Calculated values of Young's modulus, bulk modulus, elastic constant C13 and mean nearest-neighbour distance for 8 crystals of space group P3m1 follow. Method: LDA. Program: SIESTA 5.4.2.

| crystal | Young's modulus (GPa) | bulk modulus (GPa) | C13 (GPa) | mean nearest-neighbour distance (Å) |
|---|---|---|---|---|
| MgHg2AsP | 44 | 71.22 | 48 | 2.68 |
| Mg2BrCl3 | 38 | 26.73 | 11 | 2.52 |
| GaInAsN | 106 | 95.82 | 53 | 2.12 |
| Cd2HgSeS2 | 39 | 65.48 | 50 | 2.52 |
| MgCd2AsP | 69 | 69.55 | 41 | 2.67 |
| Mg2Cd2TeSe3 | 39 | 49.81 | 36 | 2.61 |
| InAgAu3 | 36 | 128.91 | 98 | 2.71 |
| CuAgI2 | 22 | 46.32 | 39 | 2.62 |

The highest bulk modulus belongs to InAgAu3 (128.91 GPa), the lowest bulk modulus to Mg2BrCl3 (26.73 GPa). As a rule, the elastic constant C13 is higher where the bulk modulus is higher. MgHg2AsP is an exception: its bulk modulus is higher than that of Cd2HgSeS2 (71.22 GPa against 65.48 GPa), yet its elastic constant C13 is lower (48 GPa against 50 GPa). Mean bulk modulus: 54.33 GPa for the 4 crystals that contain magnesium, 84.13 GPa for the rest.